Using G0W0@PBE in VASP 6.6.1, the minimum direct gaps were calculated for 18 crystals of three elements, and these values make up the table below. All calculations were done on structures that had previously been relaxed with PBEsol. The column for mean atomic mass follows from the formula alone and is therefore not a calculated result.

| crystal | structure | mean atomic mass (u) | minimum direct gap (eV) |
|---|---|---|---|
| Al4P3N | P-43m | 26.9 | 1.3 |
| Sc3AlN4 | P-6m2 | 27.2 | 2.9 |
| AlInP2 | Cm | 50.9 | 2.4 |
| TiSnO4 | F-43m | 38.4 | 6.2 |
| MgSiN2 | R3m | 20.1 | 3.1 |
| Ag2BrCl | P3m1 | 82.8 | 2.3 |
| In3AsP2 | Imm2 | 80.2 | 0.8 |
| RbNaS | P4/nmm | 46.8 | 4.2 |
| TaTl3Se4 | I-43m | 138.7 | 2.8 |
| LiBeAs | P4/nmm | 30.3 | 2.0 |
| Mg2TeS | P3m1 | 52.1 | 2.9 |
| LaYSe3 | P3m1 | 92.9 | 2.5 |
| AlBN2 | Cm | 16.5 | 6.0 |
| BeGeP2 | I-42d | 35.9 | 1.8 |
| Cs3I2Br | P4/mmm | 122.1 | 6.0 |
| NaPN2 | I-42d | 20.5 | 6.7 |
| Sr2HfO4 | I4/mmm | 59.7 | 5.6 |
| HfSnS4 | P2_1/m | 70.9 | 1.0 |

- Of all the crystals in the table, NaPN2 has the largest minimum direct gap at 6.7 eV, while In3AsP2 has the smallest minimum direct gap at 0.8 eV.
- In this table, the mean atomic mass and the minimum direct gap do not seem to be related in any clear way.
- With a mean atomic mass of 20.1 u, MgSiN2 is very close to NaPN2 at 20.5 u, yet the minimum direct gap of MgSiN2 is 3.1 eV compared with 6.7 eV for NaPN2.